Calculated effective hole masses across crystals that contain cadmium

The table lists the effective hole masses of 10 crystals that contain cadmium, which we calculate with PBEsol in GPAW. The crystal structures stem from an earlier PBE relaxation. We derive the mean atomic mass from the formula, not from the calculations.

| crystal | mean atomic mass (u) | hole mass (mₑ) |
|---|---|---|
| Zn2CdTe3 (Cm) | 104.33 | 0.18 |
| MgZn2CdTe4 (P3m1) | 97.23 | 0.23 |
| Mg2ZnCdTe4 (P1) | 92.10 | 0.29 |
| Cd6TeSe2S3 (P31m) | 88.02 | 0.17 |
| Mg2Cd2TeSe3 (Pmm2) | 79.74 | 0.61 |
| Zn2Cd2SeS3 (Pm) | 66.34 | 0.30 |
| ZnCdSn2O4 (Pm) | 59.90 | 1.72 |
| MnCdS2 (Pmn2_1) | 57.87 | 0.24 |
| Cd2GeSnO6 (R3) | 51.22 | 1.98 |
| ZrCdB2O6 (R-3) | 32.12 | 1.20 |

Crystals with a larger effective hole mass mostly have a lower mean atomic mass. An exception is Mg2Cd2TeSe3, whose effective hole mass of 0.61 mₑ is larger than that of MnCdS2 (0.24 mₑ), while its mean atomic mass, 79.74 u, is higher than that of MnCdS2, 57.87 u.